For 12 crystals of space group P3m1 I calculated the volume per atom and density with SevenNet-l3i5, using SevenNet 0.13.0, and collected the results in the table below. Only the mean atomic mass is not a result of the calculations, since it is just the formula weight divided by the number of atoms.

```
crystal      mean atomic mass (u)  volume per atom (Å³)  density (g/cm³)
MgSn2Pb3Se6                113.10                  27.8            6.757
In2CoSn                    101.82                  21.8            7.768
ScZrHf3AlN2                 90.83                  16.7            9.042
AgAsSe2                     85.18                  28.0            5.049
GaAlSb2                     85.06                  30.0            4.703
GaBSbAs                     69.30                  19.8            5.824
AlCu2Ag                     65.49                  14.1            7.720
MgCo6Si4Ge2                 48.88                  12.4            6.538
GeSn2C5                     46.26                  12.8            6.014
Zn5CuO6                     40.54                  12.3            5.470
YAl5N6                      25.65                  11.8            3.611
Mg4TiSiO8                   21.51                  11.2            3.187
```

If you sort by volume per atom, GaAlSb2 comes out on top with 30.0 Å³ and Mg4TiSiO8 at the bottom with 11.2 Å³. Looking down the columns, crystals with a higher mean atomic mass usually also show a larger volume per atom. Compare In2CoSn with GaAlSb2. Although In2CoSn has the higher mean atomic mass, 101.82 u against 85.06 u, its volume per atom of 21.8 Å³ is smaller than that of GaAlSb2, 30.0 Å³.